### Calculated density, formation energy and mean nearest-neighbour distance, crystals of four elements

Calculations with PBEsol in VASP 6.6.1 gave the density, formation energy and mean nearest-neighbour distance of 10 crystals of four elements, which are listed in the table.

| crystal | structure | density (g/cm³) | formation energy (eV/atom) | mean nearest-neighbour distance (Å) |
|---|---|---|---|---|
| Hf2TiNbN4 | Cmmm | 10.78 | -1.776 | 2.18 |
| ScHf4AlN2 | P-6m2 | 10.38 | -1.095 | 2.43 |
| LaYCu2Sb4 | P4mm | 7.60 | -0.712 | 2.87 |
| Ba2TiMnO6 | P4/mmm | 6.42 | -2.731 | 2.11 |
| MgZrAlRu | F-43m | 6.02 | -0.274 | 2.79 |
| Ga3BiSbP | P3m1 | 5.94 | -0.066 | 2.52 |
| YSc2Al2N5 | I4mm | 4.55 | -1.527 | 2.08 |
| CaVCrO4 | Imma | 4.24 | -2.404 | 2.03 |
| Al5SbP2N2 | R3m | 3.36 | -0.433 | 2.12 |
| K2CdSiS4 | I-42m | 2.63 | -0.875 | 2.41 |

A higher formation energy tended to go with a larger mean nearest-neighbour distance in this table. Al5SbP2N2 and ScHf4AlN2 did not fit this. The formation energy of Al5SbP2N2 was higher (-0.433 eV/atom against -1.095 eV/atom), but its mean nearest-neighbour distance, 2.12 Å, was smaller than the 2.43 Å of ScHf4AlN2. Likewise, Ga3BiSbP had a higher formation energy than LaYCu2Sb4, -0.066 eV/atom compared with -0.712 eV/atom. Its mean nearest-neighbour distance, at 2.52 Å, was nevertheless smaller than the 2.87 Å recorded for LaYCu2Sb4.